**Mean nearest-neighbour distance and formation energy of crystals that contain molybdenum**

The mean nearest-neighbour distance and formation energy shown here were calculated for 11 crystals that contain molybdenum with UPET at the PET-MAD-S 1.6 level.

```
crystal        structure  mean nearest-neighbour distance (Å)  formation energy (eV/atom)
Mg2MoC2F           P-6m2                               2.0148                       -0.84
TiMo2Si6            C222                               2.5187                       -0.46
W3Mo2Si10           C2/m                               2.5824                       -0.37
MoN             P6_3/mmc                               2.1581                       -0.51
Ru11Mo               R32                               2.6391                       -0.02
TaWMoP3               Cm                               2.4591                       -0.68
W3Mo                Cmmm                               2.7407                        0.00
NbMoS4            Pmn2_1                               2.3848                       -0.88
Zr4Ti2NbMoSi8         Cm                               2.5185                       -0.78
Al2Mo             P4/mmm                               2.6667                       -0.04
ZrMo3N4            P-6m2                               2.1957                       -0.72
```

The formation energy ranges from -0.88 eV/atom for NbMoS4 to 0.00 eV/atom for W3Mo. In general, the formation energy increases with the mean nearest-neighbour distance, though not in every case. Compare Zr4Ti2NbMoSi8 and MoN. With 2.5185 Å, the mean nearest-neighbour distance of Zr4Ti2NbMoSi8 is larger than the 2.1581 Å of MoN, yet its formation energy, -0.78 eV/atom, is lower than -0.51 eV/atom.